## Calculated minimum direct gaps of crystals of two elements

Using PBEsol+D3(BJ) in Quantum ESPRESSO, we calculated the minimum direct gaps of 8 crystals of two elements, and the results are collected in the table below. The structures used here come from an earlier relaxation with PBE+D3(BJ), a different method from the one used for the values. The mean atomic mass is given by the formula of each crystal, not by the calculations.

| crystal | structure | mean atomic mass (u) | minimum direct gap (eV) |
|---|---|---|---|
| InSe | P6_3/mmc | 97 | 0.3 |
| InTe | P6_3/mmc | 121 | 0.2 |
| InSe | C2/m | 97 | 0.9 |
| InS | P6_3/mmc | 73 | 0.7 |
| InSe | R3m | 97 | 0.2 |
| GeF2 | Pnma | 37 | 4.3 |
| CdCl2 | R-3m | 61 | 3.5 |
| As2Se3 | P2_1/c | 77 | 1.0 |

On the whole, crystals with a higher mean atomic mass have a smaller minimum direct gap, though the rule is not strict. The comparison of InSe (C2/m) with InS goes against the trend. With 97 u to 73 u, InSe (C2/m) has the higher mean atomic mass, but with 0.9 eV to 0.7 eV, its minimum direct gap is the larger of the two.